**Computed maximum shift of a host atom, defect formation energy and outward shift of the neighbours, point defects in crystals that contain sulfur**

Given: the maximum shift of a host atom, defect formation energy and outward shift of the neighbours of 15 point defects in crystals that contain sulfur, as calculated with MACE-MPA-0 in MACE 0.3.16.

\begin{tabular}{lrrrrr}
\hline
crystal & crystal structure & defect & max. shift of a host atom (Å) & defect formation energy (eV) & mean outward shift of neighbours (Å) \\
\hline
Li4SO3 & P3m1 & O vacancy (site 1 of 3), cell of 31 atoms & 0.283 & 1.1 & -0.3 \\
Cd2SeSO8 & Pm & O vacancy (site 2 of 6), cell of 23 atoms & 0.377 & 1.2 & -0.3 \\
PdS & NiAs type & S vacancy, +2\% biaxial strain in the (0001) plane, cell of 35 atoms & 0.386 & -0.9 & -0.2 \\
CuS2 & Pa-3 & Cu-on-S antisite, cell of 24 atoms & 0.214 & 1.2 & -0.2 \\
Zn5Cd3Se4S4 & Cm & Cd vacancy (site 3 of 3), cell of 31 atoms & 0.304 & 2.4 & -0.2 \\
AlInS3 & P6\_3/mmc & S vacancy (3-fold site), cell of 29 atoms & 0.596 & 3.1 & -0.1 \\
Zn3Cd2S5 & R3m & S-on-Cd antisite (site 1 of 2), cell of 30 atoms & 0.342 & 2.9 & 0.0 \\
ZrSiS & Cmme & Zr vacancy, +1.6\% biaxial strain in the (110) plane, cell of 23 atoms & 0.130 & 4.2 & 0.0 \\
MnS2 & Pa-3 & S vacancy, cell of 23 atoms & 0.132 & 1.1 & 0.0 \\
HfSeS & – & Se-on-S antisite (site 1 of 3), sheet, cell of 27 atoms & 0.030 & 0.3 & 0.0 \\
CoCu2SnS4 & I-42m & Sn vacancy, cell of 31 atoms & 0.097 & 1.8 & 0.0 \\
Y2Se2S & P-6m2 & Se-on-S antisite, −1\% biaxial strain in the (0001) plane, cell of 35 atoms & 0.214 & 0.9 & 0.1 \\
Be3CdTe2S2 & R3m & Cd-on-Te antisite (site 1 of 2), cell of 32 atoms & 0.160 & 2.8 & 0.2 \\
Sc2CS & R3m & C vacancy, cell of 27 atoms & 0.236 & 0.1 & 0.2 \\
Cu3AsS4 & P-43m & S vacancy, cell of 31 atoms & 0.628 & 0.7 & 0.4 \\
\hline
\end{tabular}

The defect formation energy ranges from -0.9 eV for the S vacancy in PdS to 4.2 eV for the Zr vacancy in ZrSiS. The outward shift of the neighbours gives no clear guide to the defect formation energy here. Neutral defects only, with energies for exchange of atoms with the pure elements.